Distance to the site's neighbours and change in volume per atom of point defects in crystals that contain titanium

The following table collects calculated distance to the site's neighbours and change in volume per atom for 10 point defects in crystals that contain titanium. We obtain them with SevenNet-l3i5 in SevenNet 0.13.0.

```
crystal    crystal structure                      defect  mean distance to neighbours (Å)  change in volume (%)
Ba2TiPbO6              Fm-3m  Sr-doped, cell of 30 atoms                           2.9319                  -0.9
TiN                rock salt   V-doped, cell of 32 atoms                           2.1015                  -0.7
Ti5Se4                  I4/m  Br-doped, cell of 27 atoms                           2.6015                  -0.5
TiNiO3                   R-3                    12.5% Fe                           2.1322                   0.4
HfTi2N3                P-3m1                      25% Zr                           2.2683                   0.4
ZrTiPb2O6               Pmm2   F-doped, cell of 30 atoms                           2.1364                   1.2
TiC                rock salt   S-doped, cell of 54 atoms                           2.3150                   1.4
HfTi7Si8                  Pm  Zr-doped, cell of 32 atoms                           2.7098                   1.4
HfTi4N4                 I4/m  Pb-doped, cell of 36 atoms                           2.4802                   2.8
Ti4Bi2O11               C2/m                     9.09% P                           2.4615                   9.3
```

The change in volume per atom does not follow the distance to the site's neighbours in any clear way here.